Band gap, ionisation energy and electron affinity of films with (0001) faces

The table covers 12 films with (0001) faces. Its columns give the band gap, ionisation energy and electron affinity, computed with HSE06@PBE in GPAW. Structural relaxation was done first, with PBEsol, not with the method used for the values here.

| crystal | crystal structure | film | band gap (eV) | ionisation energy (eV) | electron affinity (eV) |
|---|---|---|---|---|---|
| Y2O3(0001) | R-3c | 10.0 Å | 3.797 | 4.79 | 0.988 |
| K3Sb(0001) | P6_3/mmc | 10.7 Å | 1.032 | 2.72 | 1.692 |
| Bi2O3(0001) | R-3c | 6.9 Å | 3.238 | 4.94 | 1.698 |
| LiNbO3(0001) | R-3 | 18.9 Å | 5.909 | 7.90 | 1.992 |
| Sr3GaN3(0001) | P6_3/m | 13.4 Å | 1.581 | 4.17 | 2.589 |
| Al2O3(0001) | P3_121 | 5.5 Å | 5.261 | 8.25 | 2.991 |
| Si3N4(0001) | P6_3/m | 7.3 Å | 3.346 | 6.68 | 3.339 |
| Si(0001) | P6_3/mmc | 9.5 Å, H-capped | 1.492 | 4.95 | 3.453 |
| SiSn(0001) | P6_3/mmc | 6.9 Å, H-capped | 1.319 | 4.97 | 3.652 |
| SiO2(0001) | P3_221 | 16.3 Å | 5.759 | 9.76 | 4.000 |
| Sn3N4(0001) | P6_3/m | 6.9 Å | 0.801 | 6.00 | 5.201 |
| SnO2(0001) | P3_121 | 6.3 Å | 2.986 | 9.20 | 6.211 |

On the whole, a crystal with a larger electron affinity also has a higher ionisation energy. This is a tendency, not a law. Si(0001) and LiNbO3(0001) break the pattern. With 3.453 eV against 1.992 eV, Si(0001) has the larger electron affinity. Its ionisation energy of 4.95 eV is lower than the 7.90 eV of LiNbO3(0001). Take the averages. The 3 crystals that contain tin come to 5.021 eV in electron affinity, and the rest to 2.527 eV.